Table of maximum atomic spin moment and Fermi velocity for crystals that contain manganese

Values of maximum atomic spin moment and Fermi velocity are given for 8 crystals that contain manganese. They were obtained from r2SCAN calculations run in VASP.

| crystal | max. spin moment of an atom (μB) | mean Fermi velocity (×10⁵ m/s) |
|---|---|---|
| Mn2AlW (Heusler) | 3.2 | 3.71 |
| MnCo3 (R-3m) | 3.4 | 4.84 |
| Mn3Sn (Cu3Au type) | 3.7 | 3.27 |
| MnNiRhGe (F-43m) | 3.9 | 3.79 |
| MnSb (NiAs type) | 3.9 | 5.81 |
| MnNi2Sb (Heusler) | 3.9 | 4.84 |
| MnGaPt (half-Heusler) | 4.1 | 5.43 |
| MnAu2 (I4/mmm) | 4.1 | 8.69 |

The Fermi velocity is highest for MnAu2 and lowest for Mn3Sn, at 8.69 ×10⁵ m/s and 3.27 ×10⁵ m/s respectively. A higher Fermi velocity mostly goes with a larger maximum atomic spin moment in these crystals. The trend does not hold for MnCo3 relative to MnNiRhGe: Fermi velocity 4.84 ×10⁵ m/s against 3.79 ×10⁵ m/s, maximum atomic spin moment 3.4 μB against 3.9 μB. The crystal with the higher Fermi velocity thus has the smaller maximum atomic spin moment.